## Point defects in crystals that contain sulfur: distance to the site's neighbours and change in volume per atom

The table below lists distance to the site's neighbours and change in volume per atom for 17 point defects in crystals that contain sulfur, calculated with LDA in CP2K 2026.2.

```
crystal,crystal structure,defect,mean distance to neighbours (Å),change in volume (%)
TiSnSeS3,P3m1,"Ga-doped, cell of 24 atoms",2.438,-3.675
MoS2,P6_3/mmc,25% P,2.421,-1.889
Zn8Se3S5,P3m1,12.5% Cu,2.318,-1.506
ZnAlPS,R3m,"B-doped, cell of 64 atoms",2.008,-1.311
Bi2Te2S,R-3m,"Sb-doped, cell of 35 atoms",2.968,-0.779
CdHgTeS,R3m,"P-doped, cell of 28 atoms",2.460,-0.553
Pb2SeS,R-3m,"Sb-doped, cell of 28 atoms",2.846,-0.359
TiS2,CdI2 type,"11.1% Sc, +3% biaxial strain in the (0001) plane",2.513,-0.335
SnSeS,P6_3mc,12.5% Cl,2.750,-0.212
GaS,P6_3/mmc,"Ge-doped, −2.25% biaxial strain in the (0001) plane, cell of 32 atoms",2.388,-0.168
HgS,zinc blende,"Si-doped, cell of 54 atoms",2.171,-0.092
Ga2SeS,P-6m2,25% P,2.260,-0.022
In2SeS,R3m,"As-doped, cell of 32 atoms",2.569,0.315
Mg3Zn5S8,Pm,"Al-doped, cell of 32 atoms",2.297,1.129
Mg2InCuS4,I-42m,"Ag-doped, cell of 32 atoms",2.466,1.722
Zn2GaCuS4,I-42m,6.25% Br,2.568,2.600
GeSb2S4,R3m,"25% Cl, −0.8% biaxial strain in the (0001) plane",2.688,4.995
```

GeSb2S4 with 25% Cl has the largest change in volume per atom here, at 4.995 %, and Ga-doped TiSnSeS3 the smallest, at -3.675 %. There is no clear link between distance to the site's neighbours and change in volume per atom in this set. Although Ga-doped TiSnSeS3 and Ag-doped Mg2InCuS4 share nearly the same distance to the site's neighbours (2.438 Å, 2.466 Å), they differ clearly in change in volume per atom (-3.675 %, 1.722 %).